Calculated band gap, density and formation energy for crystals that contain calcium

For 10 crystals that contain calcium we have calculated the band gap, density and formation energy with r2SCAN+D3(BJ)-ATM, and the runs were done in the unnamed plane-wave code. The results are tabulated below.

```
crystal,band gap (eV),density (g/cm³),formation energy (eV/atom)
SrCaO2 (P4/mmm),3.85,4.3,-3.105
CaGaAsO (P6_3mc),2.10,4.5,-1.824
CaSO4 (Cmcm),6.98,3.0,-2.448
BaCaHf2O6 (I-42m),4.71,7.7,-3.644
Ca3Ag3AsP2 (P3),0.00,5.3,-0.906
Ca3Ag3AsP2 (P-62c),0.00,5.3,-0.903
Ca3Ag3AsP2 (P-62m),0.00,5.3,-0.904
Ca2Ge3O8 (C2/m),3.94,4.7,-2.405
Ca3Ag3As2P (P-6),0.00,5.6,-0.915
CaMg2ZnCd2O6 (Cm),1.77,4.7,-2.112
```

- Nearly matching formation energy values, -2.448 eV/atom for CaSO4 and -2.405 eV/atom for Ca2Ge3O8, sit alongside a clear difference in band gap, 6.98 eV against 3.94 eV.
- On the whole, crystals with a higher formation energy have a smaller band gap. The tendency is not without exceptions.
- CaGaAsO goes against this: its formation energy is higher than that of CaMg2ZnCd2O6 (-1.824 eV/atom against -2.112 eV/atom), yet its band gap is larger (2.10 eV against 1.77 eV).
- Of the crystals listed, 6 contain oxygen. Their mean band gap is 3.89 eV, whilst the others come to 0.00 eV.